We look at 7 crystals that contain indium. The table gives their density, formation energy and mean nearest-neighbour distance. The values were calculated in VASP with PBEsol. Unlike the other values, the mean atomic mass follows directly from the formula.

\begin{tabular}{lrrrrr}
\hline
crystal & structure & density (g/cm³) & mean atomic mass (u) & formation energy (eV/atom) & mean nearest-neighbour distance (Å) \\
\hline
LiIn2H6 & P321 & 3.881 & 27.0 & 0.16 & 1.9115 \\
InBi & NiAs type & 8.973 & 161.9 & 0.07 & 3.1244 \\
EuIn2Si2 & P4mm & 5.328 & 87.6 & -0.01 & 2.7901 \\
In7Pt3 & Im-3m & 10.934 & 138.9 & -0.44 & 2.7770 \\
In4GeO8 & C2/m & 6.352 & 50.8 & -1.59 & 2.0086 \\
Sc2InN3 & Amm2 & 4.994 & 41.1 & -1.24 & 2.1368 \\
AlGaIn2Sb2As2 & Pm & 5.228 & 90.0 & -0.17 & 2.5495 \\
\hline
\end{tabular}

In7Pt3 has the highest density in the table, 10.934 g/cm³. The lowest density belongs to LiIn2H6, with 3.881 g/cm³. Crystals with a higher mean atomic mass mostly have a higher density as well. Compare AlGaIn2Sb2As2 and In4GeO8. The mean atomic mass is higher for AlGaIn2Sb2As2, 90.0 u against 50.8 u. Still, the density of AlGaIn2Sb2As2 is lower, 5.228 g/cm³ against 6.352 g/cm³. The heavier atoms of AlGaIn2Sb2As2 would raise its density. But its volume per atom is 28.58 Å³, compared with 13.27 Å³ for In4GeO8. As density is mean atomic mass over volume per atom, the larger volume makes AlGaIn2Sb2As2 the less dense of the two.